Table of formation energy, volume per atom and maximum zone-centre phonon frequency without LO shift for crystals of space group R-3m that contain sulfur

Below are 8 crystals of space group R-3m that contain sulfur. Their formation energy, volume per atom and maximum zone-centre phonon frequency without LO shift come from calculations with PBEsol in the unnamed code.

| crystal | formation energy (eV/atom) | volume per atom (Å³) | max. phonon at Γ, no LO shift (cm⁻¹) |
|---|---|---|---|
| Ge8Te4SeS3 | −0.15 | 22.588 | 183.69 |
| Sn8Te4SeS3 | −0.37 | 27.443 | 156.17 |
| Mg3Sn2S2 | −0.38 | 22.140 | 368.89 |
| Sn4TeS3 | −0.41 | 25.352 | 218.83 |
| Sn2SeS3 | −0.42 | 23.970 | 307.27 |
| Pb8Te4SeS3 | −0.45 | 29.671 | 162.10 |
| Cd4TeS3 | −0.46 | 21.386 | 250.96 |
| Ta2CS | −0.77 | 13.470 | 713.36 |

The maximum zone-centre phonon frequency without LO shift and the volume per atom tend to move in opposite directions. A crystal with a higher maximum zone-centre phonon frequency without LO shift usually has a smaller volume per atom. Mg3Sn2S2 does not fit the trend when compared with Cd4TeS3. It has the higher maximum zone-centre phonon frequency without LO shift of the two (368.89 cm⁻¹ and 250.96 cm⁻¹). However, its volume per atom is larger (22.140 Å³ and 21.386 Å³). Of all the crystals, Ta2CS has the highest maximum zone-centre phonon frequency without LO shift (713.36 cm⁻¹). Sn8Te4SeS3 has the lowest maximum zone-centre phonon frequency without LO shift (156.17 cm⁻¹).